# Computed density of states near the Fermi level, formation energy, mean nearest-neighbour distance and density of crystals that contain tantalum

This table collects calculated density of states near the Fermi level, formation energy, mean nearest-neighbour distance and density for 15 crystals that contain tantalum. The method throughout is r2SCAN, and the program is the unnamed code.

```
crystal	structure	DOS within 0.2 eV of the Fermi level (states/eV per atom)	formation energy (eV/atom)	mean nearest-neighbour distance (Å)	density (g/cm³)
Ta4NbC4	I4/m	0.3	-0.7512	2.139	13.12
TiTa2NbN4	I-4m2	0.4	-1.2743	2.166	11.16
TaMo3N4	P-6m2	0.3	-0.6962	2.171	10.69
Ta5NbC3	P31m	0.2	-0.7133	2.186	13.77
Ta3C2	R-3m	0.3	-0.7475	2.189	14.80
TaNbN2	P4/mmm	0.5	-1.0400	2.198	11.74
TaW2N3	R32	0.5	-0.5539	2.199	15.76
ZrHf2TaN4	P3m1	0.3	-1.6991	2.233	12.45
ZrTaSiC	R3m	0.6	-0.5911	2.349	8.63
ZrTaMo2Si4	Pmm2	0.5	-0.2027	2.540	7.57
Ta4Si3Ge	Pmmm	0.4	-0.1765	2.584	11.54
TaW2Si6	C2/m	0.2	-0.3338	2.623	9.62
TaCuRu2	Heusler	1.3	-0.1290	2.640	13.10
TiTaW2	P4mm	1.1	-0.0009	2.746	14.99
TaNb2W5	I4/mmm	0.5	-0.0696	2.780	16.13
```

The formation energy does not follow the density in any clear way across the crystals listed. For the 4 crystals that contain silicon, the mean density comes to 9.34 g/cm³. The remaining crystals give a mean of 13.43 g/cm³.